Calculated change in volume per atom and density of states near the Fermi level of niobium-doped crystals

We report the change in volume per atom and density of states near the Fermi level of 14 niobium-doped crystals, calculated at the HSE06 level with the unnamed plane-wave code.

\begin{tabular}{lrrrr}
\hline
crystal & crystal structure & defect & change in volume (\%) & DOS within 0.4 eV of the Fermi level (states/eV per atom) \\
\hline
VIr & P4/mmm & Nb-doped, cell of 32 atoms & 1.21 & 0.71 \\
W2B & I4/mcm & Nb-doped, cell of 24 atoms & 0.62 & 0.41 \\
Ti2Pd & I4/mmm & Nb-doped, cell of 27 atoms & 0.55 & 0.51 \\
GaMo2C & P6\_3/mmc & Nb-doped, cell of 32 atoms & 0.52 & 0.44 \\
TiAlCu2 & Heusler & Nb-doped, cell of 32 atoms & 0.46 & 0.35 \\
Ti3In3Ir2 & P-62m & Nb-doped, cell of 24 atoms & 0.40 & 0.30 \\
Ti & P6/mmm & Nb-doped, cell of 48 atoms & 0.16 & 0.68 \\
Al & Immm & Nb-doped, cell of 48 atoms & 0.12 & 0.38 \\
Au & fcc & Nb-doped, cell of 27 atoms & 0.12 & 0.38 \\
Au5Sn & R32 & Nb-doped, cell of 24 atoms & 0.02 & 0.30 \\
Ta2Ni3 & P4/nmm & Nb-doped, cell of 40 atoms & 0.01 & 0.33 \\
Zr5Si3 & P6\_3/mcm & Nb-doped, cell of 32 atoms & -0.87 & 0.38 \\
HfB2 & P6/mmm & Nb-doped, cell of 24 atoms & -1.06 & 0.12 \\
Bi & R-3m & Nb-doped, cell of 32 atoms & -4.40 & 0.32 \\
\hline
\end{tabular}

The data show a tendency for change in volume per atom to be larger where density of states near the Fermi level is higher. Compared with Nb-doped Ti3In3Ir2, Nb-doped Zr5Si3 has a higher density of states near the Fermi level (0.38 states/eV per atom versus 0.30 states/eV per atom) and yet a smaller change in volume per atom (−0.87 % versus 0.40 %). Among all entries, Nb-doped VIr has the largest change in volume per atom at 1.21 %, while Nb-doped Bi has the smallest at −4.40 %.